Calculated work function and density of states near the Fermi level of films that contain aluminium

We look at 8 films that contain aluminium in this table. The columns hold the work function and density of states near the Fermi level. Every value was calculated with GPAW 26.7.0 using PBE. A note on structures. These were relaxed with PBEsol before the calculations here.

```
crystal          crystal structure                     film  work function (eV)  DOS within 0.2 eV of the Fermi level (states/eV per atom)
AlCo(110)                CsCl type                    8.0 Å               4.867                                                        0.7
AlCo2Si2(11-20)              P-3m1                    5.8 Å               4.731                                                        0.6
Al2CoCu(100)                Pmn2_1                    6.2 Å               4.668                                                        0.7
Al5Ni2(110)                      –  10 Å, Ni at the surface               4.496                                                        0.5
Al2Cu(100)                  I4/mcm                   12.0 Å               4.330                                                        0.4
AlCu(10-10)                   R-3m                    4.8 Å               4.325                                                        0.5
LiAl2Rh(110)               Heusler                   10.6 Å               4.277                                                        0.4
AlAuSn2(11-20)               P-3m1                    6.8 Å               4.243                                                        0.5
```

Now compare density of states near the Fermi level and work function. Crystals with a higher density of states near the Fermi level mostly have a larger work function as well. This is a tendency, not a strict rule. The trend does not hold for every pair. Compare AlAuSn2(11-20) with Al2Cu(100). The density of states near the Fermi level of AlAuSn2(11-20) is 0.5 states/eV per atom, that of Al2Cu(100) is 0.4 states/eV per atom. But the work function of AlAuSn2(11-20) is smaller, at 4.243 eV against 4.330 eV. Start with the extremes. AlCo(110) has the largest work function in the table, at 4.867 eV. AlAuSn2(11-20) has the smallest, at 4.243 eV.